# Calculated values of maximum shift of a host atom and defect formation energy across point defects in crystals that contain oxygen

Below we give the maximum shift of a host atom and defect formation energy for 11 point defects in crystals that contain oxygen, as calculated with PET-OMat-S+D3(BJ) in UPET.

| crystal | crystal structure | defect | max. shift of a host atom (Å) | defect formation energy (eV) |
|---|---|---|---|---|
| Al4GeO8 | C2/m | Al interstitial, cell of 27 atoms | 1.9 | 0.404 |
| MgZn3O4 | P3m1 | Mg interstitial, −2% biaxial strain in the (0001) plane, cell of 33 atoms | 1.6 | 1.341 |
| Rb3K3Au2O2 | P-4m2 | K vacancy (site 1 of 2), cell of 29 atoms | 0.8 | 1.516 |
| Zn2GeSnO6 | R3 | Sn vacancy, cell of 39 atoms | 0.5 | 9.351 |
| Mg3Zn3Se5O | R3 | Zn vacancy (site 2 of 3), cell of 23 atoms | 0.4 | 3.091 |
| Ge2CO2 | I-4m2 | Ge-on-C antisite, cell of 25 atoms | 0.3 | 2.813 |
| SrTiO3 | I4/mcm | Sr vacancy, cell of 29 atoms | 0.2 | 9.054 |
| Li2TaNbO6 | R3 | Ta-on-Li antisite (site 1 of 2), cell of 40 atoms | 0.2 | 2.524 |
| Li7NbO6 | R3 | Li vacancy (site 3 of 3), cell of 27 atoms | 0.2 | 4.296 |
| BaTiSi3O9 | P-6c2 | Ba interstitial, cell of 29 atoms | 0.1 | 0.191 |
| SnO2 | P4_2/mnm | O vacancy, cell of 23 atoms | 0.1 | 1.552 |

The maximum shift of a host atom and the defect formation energy show no clear relation in this table. The defect formation energy ranges from 0.191 eV for the Ba interstitial in BaTiSi3O9 to 9.351 eV for the Sn vacancy in Zn2GeSnO6.